For 9 platinum-doped crystals, the distance to the site's neighbours, density of states near the Fermi level and change in volume per atom were obtained from PBEsol calculations carried out in Quantum ESPRESSO, and the results are compiled below.

```
crystal	crystal structure	defect	mean distance to neighbours (Å)	DOS within 0.4 eV of the Fermi level (states/eV per atom)	change in volume (%)
CoNiSi4	R-3m	Pt-doped, cell of 24 atoms	2.44	0.20	3.485
InPd5As	P4/mmm	Pt-doped, cell of 28 atoms	2.83	0.22	0.099
Al3Cu2	P-3m1	Pt-doped, cell of 30 atoms	2.63	0.26	0.818
TiOs	CsCl type	Pt-doped, cell of 32 atoms	2.69	0.31	0.291
Mo	bcc	Pt-doped, cell of 32 atoms	2.77	0.70	-0.073
TaRuWMo	F-43m	Pt-doped, cell of 32 atoms	2.77	0.79	0.421
MnCo	CsCl type	Pt-doped, cell of 32 atoms	2.52	0.89	2.082
Ta2Ni	I4/mcm	Pt-doped, cell of 24 atoms	2.64	0.89	1.769
OsMo3	Pm-3n	Pt-doped, cell of 32 atoms	2.78	0.97	0.128
```

A larger change in volume per atom is generally accompanied by a smaller distance to the site's neighbours, although the trend is not strict. One counterexample is found in Pt-doped OsMo3, whose change in volume per atom is larger than that of Pt-doped Mo (0.128 % against -0.073 %) while its distance to the site's neighbours is larger (2.78 Å against 2.77 Å). The 3 crystals that contain molybdenum show a mean change in volume per atom of 0.159 %, compared with 1.424 % for the remaining ones. With 3.485 %, the change in volume per atom of Pt-doped CoNiSi4 is the largest in the set. The smallest change in volume per atom, -0.073 %, is calculated for Pt-doped Mo.